Covered here: 18 crystals of four elements, each with its mean nearest-neighbour distance and density as calculated by r2SCAN+D3(BJ) in the unnamed plane-wave code.

| crystal | structure | mean nearest-neighbour distance (Å) | density (g/cm³) |
|---|---|---|---|
| HfNbCN | P2/m | 2.24 | 10.856 |
| Pt2Te2SeS | P3m1 | 2.58 | 9.660 |
| LaAl2BiO6 | P4_2/mcm | 2.01 | 7.724 |
| ZnIn2SiO6 | I4/m | 1.86 | 6.827 |
| In2CdSnO6 | P-6m2 | 2.07 | 6.787 |
| Sr2ZnMoO6 | I4/m | 2.06 | 5.849 |
| Zr2SiGeO8 | I-4 | 1.78 | 5.635 |
| ScBiS2O | P4/nmm | 2.41 | 5.576 |
| BaCaZr2O6 | Imm2 | 2.17 | 5.462 |
| BaInIO2 | Cmcm | 2.45 | 5.368 |
| Sr2MgMoO6 | I4/m | 2.06 | 5.344 |
| NaLaTi2O6 | P4/mmm | 2.08 | 5.077 |
| Ti2TeSe2S | P3m1 | 2.56 | 5.009 |
| Al2In2Se3S | P3m1 | 2.51 | 4.394 |
| AlGa2In3P6 | P31m | 2.40 | 4.252 |
| RuC3Br2O3 | C2/m | 1.54 | 3.299 |
| GaB5PN5 | P3m1 | 1.63 | 3.096 |
| LiH3CO3 | Pna2_1 | 1.20 | 1.576 |

Comparing density with mean nearest-neighbour distance across the entries reveals no clear pattern. Zr2SiGeO8 and ScBiS2O have nearly the same density (5.635 g/cm³ and 5.576 g/cm³) but clearly different mean nearest-neighbour distance: 1.78 Å against 2.41 Å.

These calculations leave open whether each crystal can be made. Some are known only on paper.